Let's start with the table. It has 6 films that contain oxygen, and the electron affinity, ionisation energy and minimum direct gap for each come from calculations with RPBE in Quantum ESPRESSO. The structures weren't relaxed again. They had been relaxed with PBE before.

```json
[
  {"crystal": "SiO2(001)", "crystal structure": "P4_12_12", "film": "10.7 Å", "electron affinity (eV)": 4.4, "ionisation energy (eV)": 8.052, "minimum direct gap (eV)": 3.72},
  {"crystal": "ZnWO4(001)", "crystal structure": "P2/c", "film": "10.0 Å", "electron affinity (eV)": 4.3, "ionisation energy (eV)": 7.623, "minimum direct gap (eV)": 3.50},
  {"crystal": "SiGeO4(001)", "crystal structure": "P2_1/c", "film": "4.7 Å", "electron affinity (eV)": 5.6, "ionisation energy (eV)": 7.197, "minimum direct gap (eV)": 1.59},
  {"crystal": "Ga2O3(100)", "crystal structure": "C2/m", "film": "18.2 Å", "electron affinity (eV)": 4.7, "ionisation energy (eV)": 6.919, "minimum direct gap (eV)": 2.21},
  {"crystal": "ZnO(10-10)", "crystal structure": "wurtzite", "film": "11.4 Å", "electron affinity (eV)": 4.6, "ionisation energy (eV)": 5.670, "minimum direct gap (eV)": 1.03},
  {"crystal": "Rh2O3(0001)", "crystal structure": "R-3c", "film": "7.0 Å", "electron affinity (eV)": 4.4, "ionisation energy (eV)": 4.762, "minimum direct gap (eV)": 0.37}
]
```

If you sort by minimum direct gap, you'll see that the ionisation energy mostly goes up along with it, so a larger minimum direct gap tends to come with a higher ionisation energy. If you compare Ga2O3(100) with SiGeO4(001), it goes against the trend. Ga2O3(100) has the larger minimum direct gap (2.21 eV against 1.59 eV), and still its ionisation energy (6.919 eV) is lower than that of SiGeO4(001) (7.197 eV). Among these crystals, SiO2(001) has the largest minimum direct gap, 3.72 eV, while Rh2O3(0001) has the smallest, 0.37 eV.